Density and mean nearest-neighbour distance of crystals that contain oxygen

For 9 crystals that contain oxygen, the density and mean nearest-neighbour distance were calculated with SevenNet-0 in SevenNet 0.13.0 and collected in the table below. The mean atomic mass was not a calculated result. It followed directly from the chemical formula.

```
crystal    structure  density (g/cm³)  mean atomic mass (u)  mean nearest-neighbour distance (Å)
Ca2Ti2SO5       Amm2            3.313                  28.8                                 2.02
ZrHfSiO6          P2            3.424                  43.8                                 1.78
Cs6Br4O         R-3c            3.749                 103.0                                 3.21
CaMoO4        I4_1/a            4.085                  33.3                                 1.92
Y5Mo2O12        C2/m            5.304                  43.6                                 2.14
La2YAl3O9      P-3m1            6.057                  39.4                                 2.04
BaTi2PbO6      Fm-3m            6.944                  53.6                                 2.17
SrCaPt3O8        R3m            7.572                  64.7                                 2.10
ZrHfO4          Pban            8.027                  55.6                                 2.06
```

Crystals with a higher mean atomic mass tended to have a larger mean nearest-neighbour distance as well. Not every crystal followed this tendency. ZrHfSiO6, with a mean atomic mass of 43.8 u, had a higher mean atomic mass than Ca2Ti2SO5 (28.8 u), yet its mean nearest-neighbour distance of 1.78 Å was smaller than the 2.02 Å of Ca2Ti2SO5. Cs6Br4O showed the largest mean nearest-neighbour distance in the table (3.21 Å), while the smallest mean nearest-neighbour distance, 1.78 Å, was found for ZrHfSiO6.